The following 14 films with (11-20) faces are listed with their surface energy, mean nearest-neighbour distance and ionisation energy, as calculated in VASP 6.6.1 with r2SCAN.

```
crystal             crystal structure    film  surface energy (J/m²)  mean nearest-neighbour distance (Å)  ionisation energy (eV)
Ca2TeSe(11-20)                    R3m   9.5 Å                   0.41                               2.8397                    5.39
Ge3Sn2Te4Se(11-20)                R3m   4.3 Å                   0.20                               2.7534                    4.95
Cd2HgTe2Se(11-20)                P3m1   6.8 Å                   0.25                               2.7085                    5.50
Al2InSb3(11-20)                  P3m1   8.9 Å                   0.54                               2.6892                    5.02
Zn2HgTe3(11-20)                  P3m1   6.6 Å                   0.25                               2.6372                    5.36
MgCdSe2(11-20)                    R3m  10.8 Å                   0.45                               2.5564                    6.20
ZnCd2TeSe2(11-20)                P3m1   8.8 Å                   0.34                               2.5444                    5.81
Cd2SeS(11-20)                    P3m1   8.4 Å                   0.35                               2.5274                    6.25
AlGa4Sb2As3(11-20)                R3m   6.2 Å                   0.64                               2.5051                    5.15
MgZnSeS(11-20)                   P3m1   8.0 Å                   0.48                               2.3671                    6.37
ScInO3(11-20)                    P3m1   8.4 Å                   1.41                               2.0455                    6.09
MgZnO2(11-20)                    P3m1   9.8 Å                   1.36                               1.9277                    5.88
MgSiN2(11-20)                    R-3m   4.2 Å                   2.86                               1.8827                    4.09
LiNbO3(11-20)                     R3c   7.7 Å                   1.32                               1.8756                    7.49
```

In most cases, the higher the surface energy, the smaller the mean nearest-neighbour distance. Al2InSb3(11-20) and Cd2SeS(11-20) depart from this. The surface energy of Al2InSb3(11-20) is higher (0.54 J/m² against 0.35 J/m²), but its mean nearest-neighbour distance is larger (2.6892 Å against 2.5274 Å). The mean surface energy is 0.35 J/m² among the 7 crystals that contain selenium and 1.20 J/m² among the others. Surface energy ranges from 0.20 J/m² for Ge3Sn2Te4Se(11-20) to 2.86 J/m² for MgSiN2(11-20).